**Defect formation energy and maximum shift of a host atom of bismuth vacancies**

The table below lists the defect formation energy and maximum shift of a host atom of 9 bismuth vacancies. I calculate all values with MACE-MPA-0+D3(BJ) in MACE 0.3.16.

```
crystal,crystal structure,defect,defect formation energy (eV),max. shift of a host atom (Å)
Sc2BiClO4,P4/mmm,"Bi vacancy, cell of 31 atoms",4.781,0.224
BiTe,P-3m1,"Bi vacancy (site 2 of 3), cell of 35 atoms",1.402,0.174
BiSbSe3,–,"Bi vacancy, sheet, cell of 19 atoms",2.073,0.348
Bi4Te3Se3,Pm,"Bi vacancy (site 3 of 8), cell of 39 atoms",2.203,1.151
Bi4Te3S3,C2/m,"Bi vacancy (site 1 of 2), cell of 29 atoms",1.969,0.201
Bi6Te5Se,P3m1,"Bi vacancy (site 6 of 6), cell of 35 atoms",1.286,0.433
Bi2SeO2,I4/mmm,"Bi vacancy, cell of 24 atoms",4.345,0.176
Bi4Se3,R-3m,"Bi vacancy (next to 6 Se), cell of 27 atoms",0.314,0.335
Bi3Te2Se,P3m1,"Bi vacancy (site 3 of 6), cell of 35 atoms",1.416,0.177
```

Sorting by maximum shift of a host atom does not bring the defect formation energy into any clear order in this set. The Bi vacancy in Bi4Te3Se3 has the largest maximum shift of a host atom in the table, 1.151 Å, and the Bi vacancy in BiTe the smallest, 0.174 Å.